## Crystals of three elements and their maximum atomic spin moment and band gap

Calculations with BLYP in SIESTA 5.4.2 gave the maximum atomic spin moment and band gap of 6 crystals of three elements. The table shows the results. A separate relaxation with r2SCAN gave the crystal structures used here.

```
crystal,structure,max. spin moment of an atom (μB),band gap (eV)
TiNbO4,I-4m2,0.447,0.0
TiMnO3,R3c,4.262,1.2
Ti2CoW,P4/mmm,0.042,0.0
NaCrS2,R-3m,2.885,1.2
NiWO4,P2/c,1.558,0.6
TiNiO3,R-3,1.512,1.0
```

Crystals with a larger band gap mostly have a larger maximum atomic spin moment as well. TiNiO3 and NiWO4 go against this trend. TiNiO3 has the larger band gap of the two, 1.0 eV against 0.6 eV. Yet its maximum atomic spin moment is smaller: 1.512 μB against 1.558 μB. The smallest maximum atomic spin moment belongs to Ti2CoW (0.042 μB). The largest belongs to TiMnO3 (4.262 μB).